Computed volume per atom and density for a set of crystals of space group P4/mmm

For 10 crystals of space group P4/mmm, the volume per atom and density were calculated with PBE in CP2K and are given in the table. The mean atomic mass is not a calculated result. It follows from the formula.

| crystal | volume per atom (Å³) | mean atomic mass (u) | density (g/cm³) |
|---|---|---|---|
| LuYAl2O6 | 10.1 | 41.4 | 6.80 |
| SrZrAl2O6 | 10.3 | 32.9 | 5.29 |
| ScGaN2 | 10.8 | 35.7 | 5.47 |
| Sc3InN4 | 12.0 | 38.2 | 5.31 |
| MgCdO2 | 12.2 | 42.2 | 5.74 |
| MnCdO2 | 12.6 | 49.8 | 6.56 |
| Ba3ZrTi2O9 | 14.0 | 49.5 | 5.90 |
| ZrNiSi2 | 14.6 | 51.5 | 5.85 |
| PtMo | 15.5 | 145.5 | 15.59 |
| SrZrTeO2 | 21.8 | 67.7 | 5.17 |

The largest volume per atom in the table belongs to SrZrTeO2 (21.8 Å³), the smallest to LuYAl2O6 (10.1 Å³). Where the volume per atom is larger, the mean atomic mass is mostly higher too.

The tendency fails for ScGaN2 and LuYAl2O6. Although ScGaN2 has the larger volume per atom (10.8 Å³ against 10.1 Å³), its mean atomic mass is lower (35.7 u against 41.4 u). Mean volume per atom: 15.2 Å³ for the 4 crystals that contain zirconium, 12.2 Å³ for the rest.